**The band gaps of crystals that contain selenium**

The table below gives the band gaps of 10 crystals that contain selenium, calculated with PBEsol in ABINIT. The structures used here had already been relaxed with another method, PBE. Unlike the other columns, the mean atomic mass needs no calculation, since the formula alone fixes it.

```
crystal      structure  mean atomic mass (u)  band gap (eV)
IrSe2           rutile                   117           0.00
CaZr2SnSe6      P4/mmm                    82           0.00
CaRuSeO2        P4/mmm                    50           0.00
SnSe2             Pa-3                    92           0.00
Zn2TeSe            R3m                    84           0.41
Zn2Cd2TeSe3       Fmm2                    90           0.48
Zn4TeSeS2           P1                    67           0.69
Zn2TeSe          P-4m2                    84           0.78
Zn2SeS             R3m                    60           1.23
RbAuSe            Cmcm                   120           1.64
```

If you look for a link between mean atomic mass and band gap in these data, you will not find a clear one.